# Calculated band gap, effective hole mass and effective electron mass of crystals of three elements

The table lists the band gap, effective hole mass and effective electron mass of 8 crystals of three elements, calculated with PBEsol in Elk. The geometries come from an earlier relaxation with another method, LDA. The mean atomic mass needs no calculation of the crystal. The formula gives it.

| crystal | mean atomic mass (u) | band gap (eV) | hole mass (mₑ) | electron mass (mₑ) |
|---|---|---|---|---|
| Al2SbAs (R3m) | 62.7 | 0.5 | 0.20 | 0.105 |
| MgZnSe2 (R3m) | 61.9 | 1.7 | 0.31 | 0.131 |
| NaICl2 (R-3m) | 55.2 | 2.0 | 1.31 | 0.769 |
| CsLiO (P6_3/mmc) | 51.9 | 1.7 | 0.77 | 0.458 |
| LiICl2 (R-3m) | 51.2 | 1.4 | 1.20 | 1.280 |
| K2BrCl (R-3m) | 48.4 | 4.7 | 1.44 | 0.388 |
| ScInN2 (R-3m) | 46.9 | 1.8 | 0.40 | 0.698 |
| GaInO3 (P6_3/mmc) | 46.5 | 1.7 | 1.60 | 0.203 |

The effective hole mass ranges from 0.20 mₑ for Al2SbAs to 1.60 mₑ for GaInO3. Where the mean atomic mass is higher, the effective hole mass tends to be smaller. Compare NaICl2 and ScInN2: NaICl2 has the higher mean atomic mass (55.2 u, 46.9 u), but the larger effective hole mass (1.31 mₑ, 0.40 mₑ).